Table of crystals of space group Pnma with density and formation energy

The table lists the density and formation energy of 6 crystals of space group Pnma. All values were calculated with vdW-DF-cx in SIESTA.

```
crystal  density (g/cm³)  formation energy (eV/atom)
GeSe                 5.3                       -0.29
ZrSi                 5.7                       -1.01
TiNiGe               7.2                       -0.70
NiGe                 8.1                       -0.28
PbZrO3               8.1                       -2.72
PtGe                13.3                       -0.42
```

NiGe has the highest formation energy, with -0.28 eV/atom. PbZrO3 has the lowest, with -2.72 eV/atom. In this table the formation energy and the density show no clear relation.